This section collects change in volume per atom and density of states near the Fermi level for 12 point defects in crystals that contain platinum. All values are my own r2SCAN results from the unnamed code.

| crystal | crystal structure | defect | change in volume (%) | DOS within 0.4 eV of the Fermi level (states/eV per atom) |
|---|---|---|---|---|
| CoPtO2 | R-3m | 14.3% Ag | 0.968 | 0.15 |
| AlPt3 | P4/mbm | Sn-doped, cell of 32 atoms | 1.374 | 0.49 |
| InPt7 | Fm-3m | Cd-doped, cell of 64 atoms | -0.097 | 1.10 |
| NiPtGe | Pmmn | 25% Cu | 1.199 | 0.39 |
| NaPt3B | P6/mmm | Pd-doped, cell of 30 atoms | -0.001 | 0.27 |
| Al2NiPt | I4/mmm | Ga-doped, cell of 32 atoms | 0.383 | 0.34 |
| PtSn3P2 | P1 | 8.33% Ge | 0.517 | 0.18 |
| FeNiPt2 | P4/mmm | Cu-doped, cell of 32 atoms | -0.336 | 0.58 |
| ZrTiPt2Si4 | Pm | 12.5% Au | 1.025 | 0.39 |
| Pt2Sn3 | P6_3/mmc | 16.7% Al | -3.852 | 0.28 |
| PdPt3Si4 | Pm | Sb-doped, cell of 32 atoms | 2.485 | 0.26 |
| NiPtSi2 | Pmn2_1 | 12.5% Fe | -0.319 | 0.26 |

I see no clear relation between density of states near the Fermi level and change in volume per atom in this table. Of all entries, Sb-doped PdPt3Si4 shows the largest change in volume per atom (2.485 %) and Pt2Sn3 with 16.7% Al the smallest (-3.852 %).